For 6 films with (110) faces that contain nitrogen, the surface energy and mean nearest-neighbour distance were calculated with SevenNet-0 in SevenNet 0.13.0 and are given below.

```
crystal,crystal structure,film,surface energy (J/m²),mean nearest-neighbour distance (Å)
GdYN2(110),P4/mmm,4.9 Å,0.8,2.3315
ZrHfN2(110),P4/mmm,4.6 Å,1.1,2.1508
Hf2TiN3(110),I4/mmm,6.7 Å,1.4,2.1457
Nb5CN4(110),I4/m,9.9 Å,1.1,2.1218
TiMoN(110),I4_1md,4.4 Å,2.1,2.0082
Nb2Cr2CN(110),P4mm,4.3 Å,1.8,1.9953
```

Across the table, the mean nearest-neighbour distance largely falls as the surface energy rises. Compare Hf2TiN3(110) and Nb5CN4(110): surface energy 1.4 J/m² and 1.1 J/m², mean nearest-neighbour distance 2.1457 Å and 2.1218 Å. Despite the higher surface energy, Hf2TiN3(110) has the larger mean nearest-neighbour distance. TiMoN(110) marks the upper end of the surface energy range with 2.1 J/m², and GdYN2(110) the lower end with 0.8 J/m².